For 15 crystals of the Cu3Au type that contain platinum, the lattice parameter a and density were calculated in VASP at the r2SCAN+rVV10 level and are listed in the table. Mean atomic masses come directly from the formulas, not from the calculations.

```
crystal   a (Å)  mean atomic mass (u)  density (g/cm³)
Fe3Pt    3.7344                 90.65             11.6
Ni3Pt    3.6138                 92.79             13.1
PtRu3    3.8112                124.57             14.9
ScPt3    3.9723                157.55             16.7
TiPt3    3.9152                158.28             17.5
VPt3     3.8923                159.05             17.9
MnPt3    3.9019                160.04             17.9
NiPt3    3.8451                160.98             18.8
ZnPt3    3.8887                162.66             18.4
YPt3     4.0867                168.54             16.4
ZrPt3    4.0151                169.12             17.4
AgPt3    3.9588                173.28             18.6
CdPt3    3.9992                174.41             18.1
InPt3    4.0076                175.01             18.1
Pt3Sn    4.0152                175.99             18.1
```

The lattice parameter a is largest for YPt3 and smallest for Ni3Pt, with values of 4.0867 Å and 3.6138 Å. Crystals with a larger lattice parameter a mostly have a higher mean atomic mass as well. ScPt3 goes against this tendency. Its lattice parameter a is larger than that of ZnPt3 (3.9723 Å against 3.8887 Å), yet its mean atomic mass is lower (157.55 u against 162.66 u). The same happens for TiPt3 compared with NiPt3. With 3.9152 Å against 3.8451 Å, TiPt3 has the larger lattice parameter a of the two, while its mean atomic mass (158.28 u) is lower than that of NiPt3 (160.98 u).